The table that follows reports the maximum shift of a host atom and defect formation energy of 11 copper interstitials, each calculated with SevenNet-0+D3(BJ) in SevenNet.

| crystal | crystal structure | defect | max. shift of a host atom (Å) | defect formation energy (eV) |
|---|---|---|---|---|
| AlInP2 | P-4m2 | Cu interstitial, cell of 33 atoms | 0.082 | 1.03 |
| WMoTe2Se2 | P3m1 | Cu interstitial, cell of 25 atoms | 0.169 | 0.88 |
| HfS2 | CdI2 type | Cu interstitial, +1.5% biaxial strain in the (0001) plane, cell of 28 atoms | 0.072 | -0.08 |
| InTe | P-6m2 | Cu interstitial, cell of 33 atoms | 0.286 | 0.75 |
| WMo2Se3S3 | Cm | Cu interstitial, cell of 28 atoms | 0.128 | 1.03 |
| SnSe2 | CdI2 type | Cu interstitial, cell of 28 atoms | 0.291 | 0.34 |
| LaScNb2O8 | I-4 | Cu interstitial, cell of 25 atoms | 0.167 | 3.51 |
| BaS | rock salt | Cu interstitial, cell of 33 atoms | 0.279 | 1.44 |
| Li2ZrF6 | P-31m | Cu interstitial, cell of 28 atoms | 0.300 | 3.67 |
| Sb2Te3 | R-3m | Cu interstitial, cell of 36 atoms | 0.127 | 0.76 |
| InAs | zinc blende | Cu interstitial, cell of 33 atoms | 0.055 | 1.31 |

The largest maximum shift of a host atom in the table belongs to the Cu interstitial in Li2ZrF6 (0.300 Å), and the smallest belongs to the Cu interstitial in InAs (0.055 Å). The defect formation energy does not follow the maximum shift of a host atom in any evident way across this set. With an almost equal maximum shift of a host atom, 0.169 Å for the Cu interstitial in WMoTe2Se2 and 0.167 Å for the Cu interstitial in LaScNb2O8, the two crystals still differ clearly in their defect formation energy: 0.88 eV against 3.51 eV.

Each defect is taken as neutral, and its energy refers to exchange of atoms with the pure elements.